For each of the 14 point defects in crystals that contain germanium below, the density of states near the Fermi level and distance to the site's neighbours were calculated with PBEsol, using Quantum ESPRESSO 7.5.

| crystal | crystal structure | defect | DOS within 0.4 eV of the Fermi level (states/eV per atom) | mean distance to neighbours (Å) |
|---|---|---|---|---|
| SiGe2Sn3 | Imm2 | 10% As | 0.160 | 2.634 |
| GeSn | Pm | 25% P | 0.193 | 2.515 |
| Si4Ge3C | P-43m | 12.5% Al | 0.216 | 2.019 |
| CdGeP2 | R3m | In-doped, cell of 28 atoms | 0.235 | 2.594 |
| WSiGe | I4mm | 20% Ta | 0.249 | 2.678 |
| Mo2Si3Ge | Amm2 | 16.7% In | 0.268 | 2.736 |
| BaGe5 | Imma | 10% As | 0.322 | 2.648 |
| TiNbSi2Ge2 | C2 | 25% W | 0.343 | 2.709 |
| Cu2GeO4 | I4_1/amd | Sb-doped, cell of 28 atoms | 0.484 | 2.199 |
| MnCo2Ge | Heusler | 25% V | 0.517 | 2.432 |
| HfTiSiGe | Pmmm | 25% Ga | 0.561 | 2.826 |
| Ti3NbSi2Ge2 | Pmmm | 25% Al | 0.617 | 2.793 |
| Ti3Co3SiGe2 | P-62m | 25% As | 0.788 | 2.505 |
| Fe3Ge | Cu3Au type | 25% Si | 0.913 | 2.506 |

Of the crystals listed, Fe3Ge with 25% Si has the highest density of states near the Fermi level (0.913 states/eV per atom) and SiGe2Sn3 with 10% As the lowest (0.160 states/eV per atom). No clear trend links the distance to the site's neighbours to the density of states near the Fermi level among these crystals. The 4 crystals that contain titanium have a mean density of states near the Fermi level of 0.577 states/eV per atom. For the remainder the mean is 0.356 states/eV per atom.